The table below lists the substitution energy, change in volume per atom and distance to the site's neighbours of 20 phosphorus-doped crystals, all calculated with PBEsol in GPAW 26.7.0.

| crystal | crystal structure | defect | substitution energy (eV) | change in volume (%) | mean distance to neighbours (Å) |
|---|---|---|---|---|---|
| CdPbTeSe | R3m | P-doped, cell of 28 atoms | 1.391 | -1.4 | 2.808 |
| RuGe | P2_13 | P-doped, cell of 32 atoms | -0.320 | -0.2 | 2.764 |
| ZrCuSiAs | P4/nmm | P-doped, cell of 32 atoms | -0.479 | -0.7 | 2.557 |
| Cd2SeS | R3m | P-doped, cell of 28 atoms | 2.262 | 0.0 | 2.488 |
| Cd3Hg3Te4S2 | Pm | P-doped, cell of 24 atoms | 1.053 | -3.1 | 2.479 |
| Si3Ge2Sn | P3m1 | P-doped, cell of 36 atoms | 0.499 | -0.4 | 2.449 |
| Si3Ge2C | I-4m2 | P-doped, cell of 30 atoms | -2.253 | 3.4 | 2.430 |
| SiGe9 | I-4m2 | P-doped, cell of 30 atoms | 0.543 | -0.1 | 2.421 |
| SiGe7 | Cmm2 | P-doped, −1% biaxial strain in the (110) plane, cell of 32 atoms | 0.453 | 0.1 | 2.396 |
| Si3Ge | P-6m2 | P-doped, cell of 32 atoms | 0.123 | -0.6 | 2.359 |
| Si4Ge5Sn | Imm2 | P-doped, cell of 30 atoms | 0.427 | -0.9 | 2.355 |
| Si15Ge | P3m1 | P-doped, cell of 48 atoms | 0.201 | -0.4 | 2.335 |
| Si4Ge3C | P-43m | P-doped, cell of 32 atoms | -0.413 | -0.9 | 2.317 |
| Si3As4 | P-43m | P-doped, cell of 28 atoms | -0.167 | -0.9 | 2.294 |
| SnGeSiC | R3m | P-doped, cell of 28 atoms | -1.062 | 3.7 | 2.253 |
| Si7C | R3 | P-doped, cell of 32 atoms | 0.216 | -0.3 | 1.937 |
| SiSnC2 | P3m1 | P-doped, cell of 36 atoms | 1.818 | -0.6 | 1.907 |
| Si5Ge2C3 | Cm | P-doped, cell of 30 atoms | 0.440 | 1.1 | 1.837 |
| SiC | zinc blende | P-doped, cell of 32 atoms | 1.252 | -0.8 | 1.821 |
| NaCNO | R3m | P-doped, cell of 32 atoms | 2.261 | 6.1 | 1.591 |

At the top end for distance to the site's neighbours is P-doped CdPbTeSe with 2.808 Å. At the bottom is P-doped NaCNO with 1.591 Å. The change in volume per atom and the distance to the site's neighbours don't appear to be related in any obvious way here. The mean distance to the site's neighbours is 2.012 Å among the 8 crystals that contain carbon and 2.475 Å among the remaining ones.

These are neutral defects, with energies given for atom exchange with the pure elements.